Maximum atomic spin moment, distance to the site's neighbours and maximum gap near the Fermi level of point defects in crystals that contain aluminium

Calculated maximum atomic spin moment, distance to the site's neighbours and maximum gap near the Fermi level are tabulated for 12 point defects in crystals that contain aluminium. Calculations were done with r2SCAN in the unnamed plane-wave code.

| crystal | crystal structure | defect | max. spin moment of an atom (μB) | mean distance to neighbours (Å) | max. gap near the Fermi level (eV) |
|---|---|---|---|---|---|
| Al4SnO8 | C2/m | 8.33% Pb | 0.1 | 2.2758 | 2.07 |
| MgAl2O4 | Imma | Zn-doped, cell of 28 atoms | 0.1 | 2.0440 | 4.87 |
| YAlO3 | R32 | Sn-doped, cell of 40 atoms | 0.1 | 2.2227 | 2.37 |
| AlHO2 | Pa-3 | P-doped, cell of 32 atoms | 0.2 | 1.7700 | 2.33 |
| LaAlO3 | R-3c | 7.14% Pb | 0.2 | 2.1862 | 2.80 |
| ZnAl6SiN8 | Pm | C-doped, cell of 32 atoms | 0.3 | 1.9703 | 2.57 |
| NbAlO4 | C2/m | Sn-doped, cell of 36 atoms | 0.3 | 2.0365 | 3.74 |
| Sr6AlGaN6 | P-6 | C-doped, cell of 28 atoms | 0.5 | 1.9528 | 0.50 |
| BaLaAlS4 | P2_1/m | Zr-doped, cell of 28 atoms | 0.5 | 2.7108 | 1.70 |
| Al6SbAs5 | P3m1 | Ti-doped, cell of 48 atoms | 0.8 | 2.5205 | 0.43 |
| GaAlSb2 | R3m | Ti-doped, cell of 28 atoms | 0.9 | 2.7173 | 0.38 |
| AlCd2AgTe4 | Amm2 | 12.5% Fe | 3.4 | 2.6759 | 0.41 |

The largest maximum gap near the Fermi level is found for Zn-doped MgAl2O4 (4.87 eV), the smallest for Ti-doped GaAlSb2 (0.38 eV). A larger maximum gap near the Fermi level mostly goes with a smaller maximum atomic spin moment here. Against this trend, the maximum atomic spin moment of Sn-doped NbAlO4 (0.3 μB) is larger than that of Al4SnO8 with 8.33% Pb (0.1 μB), even though the maximum gap near the Fermi level of Sn-doped NbAlO4 (3.74 eV) is larger than that of Al4SnO8 with 8.33% Pb (2.07 eV).